**Computed mean nearest-neighbour distance, density and minimum direct gap of crystals of space group R3m**

Here we have 11 crystals of space group R3m, and the table gives their mean nearest-neighbour distance, density and minimum direct gap as we calculate them with AM05 in Quantum ESPRESSO 7.5.

| crystal | mean nearest-neighbour distance (Å) | density (g/cm³) | minimum direct gap (eV) |
|---|---|---|---|
| Al4As3P | 2.426 | 3.4 | 2.0 |
| MgHgTeSe | 2.690 | 5.8 | 0.3 |
| GaAlSb2 | 2.657 | 4.9 | 0.3 |
| ZnCdTe2 | 2.686 | 5.7 | 0.7 |
| BaTiO3 | 2.051 | 6.0 | 2.8 |
| ScZnInO4 | 2.030 | 5.4 | 1.9 |
| GaAlN2 | 1.908 | 4.7 | 2.6 |
| Zn2TeS | 2.401 | 5.1 | 0.3 |
| InGaZnO4 | 1.986 | 6.4 | 1.2 |
| Mg2TeS | 2.544 | 3.1 | 1.5 |
| LiNbO3 | 1.896 | 4.0 | 3.7 |

Al4As3P and Zn2TeS have almost the same mean nearest-neighbour distance, 2.426 Å and 2.401 Å, but their minimum direct gap differs clearly: 2.0 eV against 0.3 eV. The table shows a clear tendency. Crystals whose mean nearest-neighbour distance is larger mostly have a minimum direct gap that is smaller. Not every pair follows it. Al4As3P has a mean nearest-neighbour distance of 2.426 Å and InGaZnO4 one of 1.986 Å, but the minimum direct gap of Al4As3P is 2.0 eV, which is larger than the 1.2 eV of InGaZnO4. We also see it for ZnCdTe2 compared with Zn2TeS: ZnCdTe2 has the larger mean nearest-neighbour distance, 2.686 Å to 2.401 Å, while its minimum direct gap of 0.7 eV is larger than the 0.3 eV we get for Zn2TeS. Among these crystals, 4 contain tellurium. Their minimum direct gap averages 0.7 eV, compared with 2.1 eV for the others.